**Crystals of space group Pm that contain nitrogen: Poisson's ratio and estimated Vickers hardness**

The following table gives the Poisson's ratio and estimated Vickers hardness for 14 crystals of space group Pm that contain nitrogen. Every entry is the result of a PET-OMat-S calculation performed with UPET 0.3.1.

```
crystal     Poisson's ratio  estimated Vickers hardness (GPa)
AlGa5As5N            0.2469                               6.3
Al2Ga4P3N3           0.2612                               8.8
Si3GeSn2N8           0.3019                               9.3
B4PN3                0.1581                              36.3
Si2GeSn3N8           0.3394                               7.9
Ge5SnN8              0.2952                              10.4
AlGaB2N4             0.2699                              19.2
Al2Ga4As5N           0.2529                               6.2
AlGaPN               0.2654                               8.5
Al3InP2N2            0.2786                               8.5
AlGa2As2N            0.2564                               7.1
AlGa3In2N6           0.2604                              12.7
Al4PN3               0.2511                              13.1
SiGeSn4N8            0.3604                               6.0
```

The Poisson's ratio gives little indication of the estimated Vickers hardness here. The two do not appear to be related in any clear way. If I take only the 3 crystals that contain silicon, the mean Poisson's ratio comes to 0.3339. The remaining crystals give a mean of 0.2542. Of the crystals in the table, SiGeSn4N8 has the highest Poisson's ratio, 0.3604, and B4PN3 the lowest, 0.1581.